**Table of substitution energy and distance to the site's neighbours for tellurium-doped crystals that contain bromine**

Calculated values of substitution energy and distance to the site's neighbours are given below for 6 tellurium-doped crystals that contain bromine. All calculations were performed with PBEsol in the unnamed code.

```
crystal        crystal structure                             defect  substitution energy (eV)  mean distance to neighbours (Å)
Cs3Rb3IBr2Cl3               Cmm2         Te-doped, cell of 36 atoms                       3.1                           3.9081
Cs3RbI2Br2                  R-3m         Te-doped, cell of 32 atoms                       2.8                           3.8109
Ca2CuBr2O2                     –  Te-doped, sheet, cell of 28 atoms                       2.8                           3.0370
Th2BrN2Cl                 P2_1/m         Te-doped, cell of 24 atoms                       2.8                           3.5643
Cs2PtIBr3                   Amm2         Te-doped, cell of 28 atoms                       1.8                           2.5213
NiBr2                          –  Te-doped, sheet, cell of 36 atoms                       1.5                           2.5523
```

Of the listed crystals, Te-doped Cs3Rb3IBr2Cl3 has the highest substitution energy, at 3.1 eV, and Te-doped NiBr2 the lowest, at 1.5 eV. In general, the distance to the site's neighbours is larger where the substitution energy is higher. One exception is given by Te-doped Cs2PtIBr3 and Te-doped NiBr2, with values of substitution energy of 1.8 eV and 1.5 eV and values of distance to the site's neighbours of 2.5213 Å and 2.5523 Å. Here the crystal with the higher substitution energy, Te-doped Cs2PtIBr3, has the smaller distance to the site's neighbours. The defect energies refer to the pure elements as the source and sink of exchanged atoms. The defects are neutral.